Crystals that contain nitrogen: band gap and formation energy

Using Quantum ESPRESSO with rev-vdW-DF2, we computed the band gap and formation energy of 9 crystals that contain nitrogen. The table gives the values.

```
crystal            band gap (eV)  formation energy (eV/atom)
Al2Ga3As2N3 (R3m)          0.000                     −0.2054
P4IN (P3m1)                0.000                      0.2757
Al2Ga3P2N3 (R3m)           0.000                     −0.4222
B2PN (C2/m)                0.417                     −0.2843
Ge2NF (Aem2)               0.473                     −0.4404
B8SbN7 (Fmm2)              0.695                     −0.4229
ScGa2BN4 (P-6m2)           0.000                      0.0251
AlB2N3 (Amm2)              3.006                     −1.0219
B6PN5 (P-62m)              1.116                     −0.8827
```

There was a general trend in the table for the formation energy to be lower when the band gap was larger. The trend did not hold for B2PN and Al2Ga3P2N3: B2PN had the larger band gap (0.417 eV, against 0.000 eV for Al2Ga3P2N3), but its formation energy, −0.2843 eV/atom, was higher than that of Al2Ga3P2N3, −0.4222 eV/atom. The mean band gap was 0.000 eV among the 3 crystals that contain gallium and 0.951 eV among the rest.